### Computed band gaps of selected crystals that contain potassium

The table below lists the band gaps of 7 crystals that contain potassium, calculated with PBE in ABINIT. The crystal structures had been relaxed with LDA before these calculations. The mean atomic mass is included for comparison. It follows from the formula and was not calculated.

| crystal | band gap (eV) | mean atomic mass (u) |
|---|---|---|
| KHF2 (I4/mcm) | 7.677 | 20 |
| K2Li8TaNbO10 (P1) | 4.241 | 26 |
| KLi4TaO5 (P-1) | 4.914 | 30 |
| K2TeCl6 (Fm-3m) | 2.251 | 46 |
| K3ICl2 (P-6m2) | 3.564 | 53 |
| RbKSn2O3 (R-3m) | 0.915 | 59 |
| K2PtBr6 (Fm-3m) | 0.846 | 84 |

At 7.677 eV, the band gap of KHF2 is the largest listed here. The smallest value, 0.846 eV, is that of K2PtBr6. Taken as a whole, the table shows a tendency for the band gap to be smaller in crystals whose mean atomic mass is higher. For KLi4TaO5 (mean atomic mass 30 u, band gap 4.914 eV) and K2Li8TaNbO10 (mean atomic mass 26 u, band gap 4.241 eV), the tendency fails: the higher mean atomic mass belongs to KLi4TaO5, yet its band gap is larger.